# Crystals of three elements: calculated density of states near the Fermi level, degree of spin polarisation near the Fermi level and maximum atomic spin moment

The table below summarises the density of states near the Fermi level, degree of spin polarisation near the Fermi level and maximum atomic spin moment of 11 crystals of three elements. All values were obtained from PBE calculations performed in VASP 6.6.1.

| crystal | DOS within 0.2 eV of the Fermi level (states/eV per atom) | degree of spin polarisation (%) | max. spin moment of an atom (μB) |
|---|---|---|---|
| Ti2NbO6 (P-3m1) | 0.59 | 93.09 | 0.337 |
| Co3Ni4Cu (P4mm) | 1.22 | 72.67 | 1.735 |
| AlCoAg2 (Heusler) | 1.13 | 67.95 | 1.379 |
| Co2NiCu (P-6m2) | 0.95 | 65.81 | 1.670 |
| ScCrB4 (Pmmm) | 0.23 | 26.82 | 1.298 |
| NbVS4 (Cmmm) | 0.70 | 24.68 | 0.846 |
| FeCoB (Fmmm) | 0.77 | 23.92 | 1.924 |
| BaVO3 (cubic perovskite) | 0.37 | 17.81 | 0.337 |
| FeNi6Os (C2/m) | 1.14 | 17.60 | 2.914 |
| CrFe2Ni (P4mm) | 0.87 | 6.01 | 2.342 |
| Al5CoNi4 (P4/m) | 0.50 | 2.28 | 0.290 |

A larger maximum atomic spin moment is, for the most part, accompanied by a higher density of states near the Fermi level. FeCoB and AlCoAg2 run counter to this tendency. The maximum atomic spin moment of FeCoB (1.924 μB) exceeds that of AlCoAg2 (1.379 μB), whereas the density of states near the Fermi level of FeCoB (0.77 states/eV per atom) is lower than that of AlCoAg2 (1.13 states/eV per atom). Another deviation concerns ScCrB4 and Ti2NbO6. Although the maximum atomic spin moment of ScCrB4 is larger (1.298 μB versus 0.337 μB), its density of states near the Fermi level is lower (0.23 states/eV per atom versus 0.59 states/eV per atom). Across the table, the maximum atomic spin moment spans from 0.290 μB in Al5CoNi4 up to 2.914 μB in FeNi6Os. A mean maximum atomic spin moment of 2.393 μB is obtained for the 3 crystals that contain iron, as opposed to 0.987 μB for the rest of the set.